## Crystals that contain yttrium: calculated effective electron mass and band gap

For this exercise we take 6 crystals that contain yttrium and tabulate their effective electron mass and band gap, values that were calculated with PBE using FLEUR. The crystal structures used here had been relaxed beforehand with another method, LDA. The mean atomic mass in the table is not a result of the calculations but follows directly from the formula.

| crystal | structure | electron mass (mₑ) | band gap (eV) | mean atomic mass (u) |
|---|---|---|---|---|
| LuYO3 | P3m1 | 0.8 | 4.306 | 62.37 |
| YSc2InO6 | R3 | 0.5 | 3.876 | 38.96 |
| YAlO3 | P3m1 | 0.4 | 3.166 | 32.78 |
| YInN2 | R-3m | 0.2 | 1.911 | 57.94 |
| YAlN2 | P-6m2 | 0.2 | 0.547 | 35.98 |
| YGaN2 | P3m1 | 0.2 | 1.081 | 46.66 |

If we order the crystals by band gap, the effective electron mass mostly increases along the list, so a larger band gap tends to come with a larger effective electron mass. The band gap is largest for LuYO3, at 4.306 eV, and smallest for YAlN2, at 0.547 eV.